## Computed Poisson's ratio, Debye temperature and formation energy of crystals of space group P31m

We calculated the Poisson's ratio, Debye temperature and formation energy of 11 crystals of space group P31m with PET-OMAD-S. The runs were done in UPET. The table below collects the results.

```json
[
  {"crystal": "CdHg5Te6", "Poisson's ratio": 0.37, "elastic Debye temperature (K)": 122.52, "formation energy (eV/atom)": -0.17},
  {"crystal": "Ca6Sb3Br2Cl", "Poisson's ratio": 0.37, "elastic Debye temperature (K)": 167.41, "formation energy (eV/atom)": -1.45},
  {"crystal": "Al2Ga3InSb6", "Poisson's ratio": 0.28, "elastic Debye temperature (K)": 234.26, "formation energy (eV/atom)": -0.10},
  {"crystal": "In6PN5", "Poisson's ratio": 0.33, "elastic Debye temperature (K)": 343.30, "formation energy (eV/atom)": 0.01},
  {"crystal": "Al3Ga3As5N", "Poisson's ratio": 0.27, "elastic Debye temperature (K)": 364.09, "formation energy (eV/atom)": -0.43},
  {"crystal": "Al6As2PN3", "Poisson's ratio": 0.34, "elastic Debye temperature (K)": 443.18, "formation energy (eV/atom)": -0.59},
  {"crystal": "Ti3Ta3Si2B", "Poisson's ratio": 0.25, "elastic Debye temperature (K)": 451.42, "formation energy (eV/atom)": -0.65},
  {"crystal": "Ga6PN5", "Poisson's ratio": 0.26, "elastic Debye temperature (K)": 563.46, "formation energy (eV/atom)": -0.48},
  {"crystal": "Sc5AlN6", "Poisson's ratio": 0.30, "elastic Debye temperature (K)": 642.31, "formation energy (eV/atom)": -1.83},
  {"crystal": "YSc3Al3In2N9", "Poisson's ratio": 0.24, "elastic Debye temperature (K)": 703.42, "formation energy (eV/atom)": -1.23},
  {"crystal": "Al6PN5", "Poisson's ratio": 0.27, "elastic Debye temperature (K)": 794.89, "formation energy (eV/atom)": -1.22}
]
```

Among these crystals, the Debye temperature is highest for Al6PN5 (794.89 K). It is lowest for CdHg5Te6 (122.52 K). In most cases, the crystals with a higher Poisson's ratio have a lower Debye temperature. Al6As2PN3 and Al2Ga3InSb6 form an exception. Al6As2PN3 leads in Poisson's ratio, with 0.34 against 0.28. Its Debye temperature is higher nonetheless, with 443.18 K against 234.26 K. Sc5AlN6 and Al3Ga3As5N form one more exception. The higher Poisson's ratio belongs to Sc5AlN6 (0.30, compared with 0.27 for Al3Ga3As5N). The Debye temperature of Sc5AlN6, at 642.31 K, is higher than the 364.09 K found for Al3Ga3As5N. For the 7 crystals that contain nitrogen, the Debye temperature averages 550.66 K. For the others, it averages 243.90 K.